### Crystals that contain tin compared by volume per atom and density

Calculations with PBEsol in VASP 6.6.1 give the volume per atom and density of 9 crystals that contain tin, collected in the table below. The column for mean atomic mass is the exception here: it is read off the formula, not computed.

```
crystal,mean atomic mass (u),volume per atom (Å³),density (g/cm³)
SrCaRuSnO6 (P4mm),44.35,12.599,5.845
V4GeSnC4 (Imm2),44.32,13.810,5.329
NiCu5Sn2 (Amm2),76.73,13.577,9.384
Fe3Sn (P6_3/mmc),71.56,13.191,9.008
Hf3SnO8 (P-1),65.18,13.799,7.844
HfSnN2 (Ima2),81.30,16.587,8.139
HfSnO4 (F-43m),60.20,29.349,3.406
Cs2BaSnBr5Cl (Amm2),95.68,42.699,3.721
Li4SiSnSb4 (Amm2),66.16,23.339,4.707
```

By and large, the higher the density, the smaller the volume per atom. The tendency has exceptions, among them NiCu5Sn2 and SrCaRuSnO6. Although the density of NiCu5Sn2 is higher, at 9.384 g/cm³ against 5.845 g/cm³, its volume per atom is larger: 13.577 Å³ against 12.599 Å³. More space per atom would normally mean lower density, but NiCu5Sn2 is denser than SrCaRuSnO6 because its atoms are heavier on average, at 76.73 u against 44.35 u. NiCu5Sn2 tops the list for density with 9.384 g/cm³, while HfSnO4 comes last with 3.406 g/cm³.